What follows are calculated effective hole mass, effective electron mass and band gap for 7 crystals that contain tantalum. I did the calculations in SIESTA at the RPBE level. Before these calculations I had relaxed the crystal structures with PBE. The column with the mean atomic mass is taken from the formula, not from the calculations.

| crystal | structure | hole mass (mₑ) | electron mass (mₑ) | mean atomic mass (u) | band gap (eV) |
|---|---|---|---|---|---|
| LiTa2AgO6 | Cmmm | 0.932 | 0.43 | 57.3 | 1.66 |
| Ca2TaSbO6 | I4/m | 0.383 | 0.54 | 47.9 | 1.70 |
| Ta2O5 | Pmm2 | 1.840 | 0.57 | 63.1 | 1.92 |
| NaLiTaNbO6 | R3 | 3.247 | 1.36 | 40.0 | 3.16 |
| YTaO4 | P2_1 | 1.843 | 1.55 | 55.6 | 3.18 |
| La2ScTaO7 | Cmmm | 1.492 | 2.07 | 56.0 | 2.74 |
| Y2TaNbO8 | P2 | 1.880 | 3.53 | 48.3 | 3.54 |

Where the effective electron mass is larger, the band gap is mostly larger as well. La2ScTaO7 and NaLiTaNbO6 don't fit the trend. Although La2ScTaO7 has the larger effective electron mass (2.07 mₑ versus 1.36 mₑ), its band gap is smaller: 2.74 eV against 3.16 eV. The effective electron mass ranges from 0.43 mₑ for LiTa2AgO6 up to 3.53 mₑ for Y2TaNbO8.